The following values of elastic constant C33, Young's modulus and elastic constant C11 were obtained from SevenNet-l3i5 calculations in SevenNet for 17 crystals that contain cadmium.

```json
[
  {"crystal": "Cd2AuPtGe2", "structure": "R-3m", "C33 (GPa)": 53.23, "Young's modulus (GPa)": 21.1, "C11 (GPa)": 75},
  {"crystal": "Sc2CdTe4", "structure": "I-4", "C33 (GPa)": 28.21, "Young's modulus (GPa)": 21.2, "C11 (GPa)": 28},
  {"crystal": "VCd2Ge", "structure": "P4/mmm", "C33 (GPa)": 80.82, "Young's modulus (GPa)": 28.6, "C11 (GPa)": 88},
  {"crystal": "Cd4TeSe3", "structure": "P3m1", "C33 (GPa)": 66.72, "Young's modulus (GPa)": 33.5, "C11 (GPa)": 57},
  {"crystal": "ZnCdNiSn", "structure": "P3m1", "C33 (GPa)": 132.31, "Young's modulus (GPa)": 42.4, "C11 (GPa)": 75},
  {"crystal": "CdSn2S3", "structure": "P-3m1", "C33 (GPa)": 82.65, "Young's modulus (GPa)": 45.1, "C11 (GPa)": 80},
  {"crystal": "Sc2CdO4", "structure": "I-4", "C33 (GPa)": 93.28, "Young's modulus (GPa)": 49.6, "C11 (GPa)": 75},
  {"crystal": "CdSiAs2", "structure": "I-42d", "C33 (GPa)": 67.05, "Young's modulus (GPa)": 53.0, "C11 (GPa)": 78},
  {"crystal": "CaZnCd2O4", "structure": "P3m1", "C33 (GPa)": 130.52, "Young's modulus (GPa)": 57.3, "C11 (GPa)": 122},
  {"crystal": "Sr2Cd5Co5", "structure": "P-6m2", "C33 (GPa)": 119.85, "Young's modulus (GPa)": 57.8, "C11 (GPa)": 77},
  {"crystal": "Li2ZnCdF6", "structure": "R3", "C33 (GPa)": 74.65, "Young's modulus (GPa)": 65.9, "C11 (GPa)": 96},
  {"crystal": "CdPbSeS", "structure": "P4/mmm", "C33 (GPa)": 128.68, "Young's modulus (GPa)": 68.8, "C11 (GPa)": 88},
  {"crystal": "Zr4Ti4CdAg3", "structure": "I4mm", "C33 (GPa)": 155.96, "Young's modulus (GPa)": 78.3, "C11 (GPa)": 136},
  {"crystal": "CdBiO3", "structure": "R3", "C33 (GPa)": 105.16, "Young's modulus (GPa)": 82.4, "C11 (GPa)": 167},
  {"crystal": "CdSbO3", "structure": "R3", "C33 (GPa)": 122.44, "Young's modulus (GPa)": 82.7, "C11 (GPa)": 173},
  {"crystal": "Cd2GeSnO6", "structure": "R3", "C33 (GPa)": 178.24, "Young's modulus (GPa)": 182.4, "C11 (GPa)": 293},
  {"crystal": "Ga2CdGeN4", "structure": "I-4", "C33 (GPa)": 224.30, "Young's modulus (GPa)": 200.0, "C11 (GPa)": 226}
]
```

In most cases, the crystals with a higher Young's modulus are also those with a higher elastic constant C11. An exception is found in Sc2CdO4 and VCd2Ge: although the Young's modulus of Sc2CdO4 is higher (49.6 GPa against 28.6 GPa), its elastic constant C11 is lower than that of VCd2Ge (75 GPa against 88 GPa).